The table below lists the maximum atomic spin moment, substitution energy and change in volume per atom of 10 point defects in crystals that contain aluminium, all calculated with PBEsol in the unnamed plane-wave code.

```
crystal  crystal structure                                                                defect  max. spin moment of an atom (μB)  substitution energy (eV)  change in volume (%)
MnAl                P4/mmm                                            Ga-doped, cell of 32 atoms                              2.30                       0.2                 −0.05
MnAlFe2               Immm  Ga-doped, +0.75% biaxial strain in the (100) plane, cell of 32 atoms                              2.13                       0.4                  0.02
CaAl2O4             P2_1/m                                            Ti-doped, cell of 56 atoms                              0.62                       1.4                  1.14
AlRu             CsCl type                                            Ir-doped, cell of 32 atoms                              0.37                       2.1                  0.58
AlNi7                Fm-3m                                            Cd-doped, cell of 32 atoms                              0.47                       2.4                  1.65
AlHO2                 Pa-3                                             F-doped, cell of 32 atoms                              0.12                       3.5                  5.68
AlGaO3                  Cm                                            Cd-doped, cell of 30 atoms                              0.19                       4.9                  3.24
AlGa7N8                 Cm                                            Si-doped, cell of 48 atoms                              0.16                       5.6                  3.14
AlCuO2            P6_3/mmc                                            As-doped, cell of 32 atoms                              0.17                       6.9                  4.11
TiAl2O5               Cmcm                                            Cd-doped, cell of 48 atoms                              0.18                       7.6                  3.17
```

Crystals with a larger maximum atomic spin moment tend to have a smaller change in volume per atom, although the trend is not without exceptions. One departure concerns Cd-doped AlGaO3 and Si-doped AlGa7N8. The maximum atomic spin moment is 0.19 μB for Cd-doped AlGaO3 and 0.16 μB for Si-doped AlGa7N8, while the change in volume per atom is 3.24 % and 3.14 % respectively, so the change in volume per atom of Cd-doped AlGaO3 is larger despite the larger maximum atomic spin moment. The largest maximum atomic spin moment in the table belongs to Ga-doped MnAl (2.30 μB), and the smallest to F-doped AlHO2 (0.12 μB). The 5 crystals that contain oxygen have a mean maximum atomic spin moment of 0.26 μB, compared with 1.09 μB for the others. Each defect is neutral, and its energy is stated for atoms exchanged with the pure elements.